For a first look at crystals that contain nickel, the table shows the maximum atomic spin moments of 12 of them, as calculated with PBE in Quantum ESPRESSO 7.5. The crystal structures themselves come from an earlier relaxation with PBEsol, a separate method. The mean atomic mass is worked out from the formula, not from the calculations.

| crystal | structure | max. spin moment of an atom (μB) | mean atomic mass (u) |
|---|---|---|---|
| Al3CoNiRh | P3m1 | 0.3 | 50 |
| Al6Co2Ni2CuPt | Pmm2 | 0.4 | 55 |
| Co2NiPtSi2Ge2 | Pmm2 | 0.5 | 72 |
| Ni2CuPt | P3m1 | 0.8 | 94 |
| TiNi2O4 | spinel | 1.5 | 33 |
| NiAs2O4 | P4_2/mbc | 1.6 | 39 |
| Ni2SiO4 | spinel | 1.6 | 30 |
| CoNi2Cu2Pt | P3m1 | 1.8 | 83 |
| FeNi | P4/mmm | 2.6 | 57 |
| MnFeNiO4 | Imma | 3.2 | 33 |
| Hf2FeNiO6 | R3 | 3.5 | 57 |
| Mn4CoNiCu2Sb4 | I-42m | 3.6 | 79 |

The maximum atomic spin moment runs from 0.3 μB for Al3CoNiRh up to 3.6 μB for Mn4CoNiCu2Sb4. If you compare the mean atomic mass with the maximum atomic spin moment, no clear pattern shows up in this table.